## Table of density of states near the Fermi level, work function and maximum atomic spin moment for films that contain manganese

The table below gives density of states near the Fermi level, work function and maximum atomic spin moment for 10 films that contain manganese, all calculated with WC using SIESTA. I used structures that had already been relaxed with PBEsol.

| crystal | crystal structure | film | DOS within 0.2 eV of the Fermi level (states/eV per atom) | work function (eV) | max. spin moment of an atom (μB) |
|---|---|---|---|---|---|
| MnZnO2(11-20) | P-6m2 | 7.1 Å | 0.135 | 3.2 | 4.61 |
| LaMnRuSi2(100) | I-4m2 | 8.1 Å | 0.625 | 3.6 | 3.22 |
| MnSi(001) | P2_13 | 6.7 Å | 0.578 | 4.2 | 2.93 |
| MnMo(010) | Cmmm | 4.2 Å | 1.411 | 4.3 | 1.53 |
| Mn2BiAs(11-20) | P-6m2 | 3.8 Å | 0.632 | 4.3 | 3.28 |
| MnNi(110) | CsCl type | 8.1 Å | 0.627 | 4.5 | 3.76 |
| Mn3Ge(111) | Cu3Au type | 4.1 Å | 0.940 | 4.7 | 0.93 |
| MnNi3(111) | – | 8 Å, Ni at the surface | 1.133 | 4.8 | 3.69 |
| Mn2Co3Ni3(111) | – | 8 Å, Co at the surface | 1.224 | 4.9 | 3.39 |
| Mn2Ni3Pd3(111) | – | 8 Å, Pd at the surface | 1.045 | 5.2 | 3.68 |

The largest maximum atomic spin moment in the table belongs to MnZnO2(11-20) (4.61 μB), the smallest to Mn3Ge(111) (0.93 μB). Knowing the density of states near the Fermi level of a crystal here tells you little about its maximum atomic spin moment.